**Crystals that contain technetium: shear modulus, longitudinal speed of sound and formation energy**

Using MACE 0.3.16 and MACE-MPA-0, the shear modulus, longitudinal speed of sound and formation energy were calculated for 9 crystals that contain technetium. The results are tabulated below.

```
crystal             shear modulus (GPa)  longitudinal speed of sound (km/s)  formation energy (eV/atom)
CoTc3 (Cu3Au type)                  129                                6.62                      0.0315
NiTc3 (Cu3Au type)                  118                                6.57                      0.0095
CoTc (C2/m)                         108                                6.30                      0.0598
CoTc3 (Imm2)                        100                                6.29                      0.0316
Co3Tc (Imm2)                        107                                6.23                      0.0947
Co3Tc (Cu3Au type)                  112                                6.01                      0.1169
Ni3Tc (Cu3Au type)                   70                                5.53                      0.1589
TcW3 (Pm-3n)                        111                                5.35                      0.0653
Ag2ReTcO8 (I-4)                       8                                2.61                     -1.3248
```

In general, the shear modulus rises with the longitudinal speed of sound, though not in every case. A case that does not fit is the comparison of CoTc3 (Imm2) (longitudinal speed of sound 6.29 km/s, shear modulus 100 GPa) with TcW3 (longitudinal speed of sound 5.35 km/s, shear modulus 111 GPa), where the higher longitudinal speed of sound is accompanied by a lower shear modulus. Another exception concerns CoTc and Co3Tc (Cu3Au type). Although the longitudinal speed of sound of CoTc (6.30 km/s) is higher than that of Co3Tc (Cu3Au type) (6.01 km/s), the shear modulus of CoTc (108 GPa) is lower than that of Co3Tc (Cu3Au type) (112 GPa). A mean longitudinal speed of sound of 6.29 km/s is found for the 5 crystals that contain cobalt, against 5.01 km/s for all other entries.